Computed density of states near the Fermi level and maximum atomic spin moment for a set of crystals that contain niobium

For 6 crystals that contain niobium, the density of states near the Fermi level and maximum atomic spin moment were calculated with SCAN, using VASP 6.6.1. The results are given in the table below. The crystal structures had been relaxed with PBEsol before these calculations were run. The mean atomic mass in the table is not a result of the calculations. It follows directly from the formula.

\begin{tabular}{lrrrr}
\hline
crystal & structure & DOS within 0.2 eV of the Fermi level (states/eV per atom) & max. spin moment of an atom (μB) & mean atomic mass (u) \\
\hline
NbVO4 & I-4m2 & 0.185 & 1.8 & 35 \\
SrCaNbFeO6 & F-43m & 0.386 & 0.9 & 37 \\
TiNbCu3 & I4mm & 0.436 & 0.3 & 66 \\
TiNbO4 & P-4m2 & 0.588 & 0.5 & 34 \\
BaNbFe2O6 & R3 & 0.661 & 3.8 & 44 \\
TaNbCo4 & F-43m & 0.749 & 1.4 & 85 \\
\hline
\end{tabular}

The largest maximum atomic spin moment in the table belongs to BaNbFe2O6 (3.8 μB), and the smallest belongs to TiNbCu3 (0.3 μB). There is no clear connection between the density of states near the Fermi level and the maximum atomic spin moment of these crystals.